The table lists 7 copper interstitials in crystals that contain chlorine with their gap between filled and empty levels and maximum shift of a host atom, calculated with PBEsol in VASP.

```
crystal    crystal structure                                                                    defect  gap between filled and empty levels (eV)  max. shift of a host atom (Å)
CsAuCl3               I4/mmm                                         Cu interstitial, cell of 31 atoms                                     0.000                          1.332
NaCl               rock salt                                         Cu interstitial, cell of 33 atoms                                     0.000                          0.332
Ba2BrClF2               P4mm                                         Cu interstitial, cell of 25 atoms                                     0.000                          0.165
K2BrCl                  R-3m                                         Cu interstitial, cell of 29 atoms                                     0.000                          0.308
MnH4Cl2O2               C2/m                                         Cu interstitial, cell of 37 atoms                                     0.053                          0.986
AlH6ClO4                C2/c                                         Cu interstitial, cell of 49 atoms                                     0.153                          0.575
LiCl                    R-3m  Cu interstitial, +1% biaxial strain in the (111) plane, cell of 33 atoms                                     0.220                          0.328
```

No clear link between maximum shift of a host atom and gap between filled and empty levels can be seen in these values. The Cu interstitial in NaCl and the Cu interstitial in LiCl show that a similar maximum shift of a host atom need not mean a similar gap between filled and empty levels. The maximum shifts of a host atom are 0.332 Å and 0.328 Å, the gaps between filled and empty levels 0.000 eV and 0.220 eV.